Electronic permittivity, effective electron mass and maximum zone-centre phonon frequency without LO shift for crystals of three elements

The data cover 9 crystals of three elements. Their electronic permittivity, effective electron mass and maximum zone-centre phonon frequency without LO shift were computed in VASP at the PBE level.

```
crystal             electronic relative permittivity  electron mass (mₑ)  max. phonon at Γ, no LO shift (cm⁻¹)
MgCdS2 (R-3m)                                   6.89                0.29                                272.94
Mg4HgTe5 (Imm2)                                 6.71                0.16                                259.82
LaInS3 (P3m1)                                   6.46                0.29                                258.38
TiSiO4 (P-42_1m)                                5.89                2.16                                833.95
BaCu2O2 (I4_1/amd)                              5.84                0.37                                581.87
GaInO3 (P6_3/mmc)                               4.66                0.18                                624.09
SiAs2O7 (P6_3/m)                                3.22                0.55                               1035.81
GeCO4 (F-43m)                                   2.63                0.54                               1215.53
CsReO4 (I4_1/amd)                               2.48                2.60                                959.08
```

Crystals with a higher electronic permittivity mostly have a lower maximum zone-centre phonon frequency without LO shift. This is a tendency, and exceptions occur. Against the trend, the maximum zone-centre phonon frequency without LO shift of MgCdS2 is higher than that of LaInS3, at 272.94 cm⁻¹ against 258.38 cm⁻¹. This holds although the electronic permittivity of MgCdS2 is higher, at 6.89 against 6.46. Split the table by whether the crystals contain oxygen. The 6 that do have a mean maximum zone-centre phonon frequency without LO shift of 875.06 cm⁻¹. The others average 263.71 cm⁻¹. The maximum zone-centre phonon frequency without LO shift ranges from 258.38 cm⁻¹ for LaInS3 to 1215.53 cm⁻¹ for GeCO4.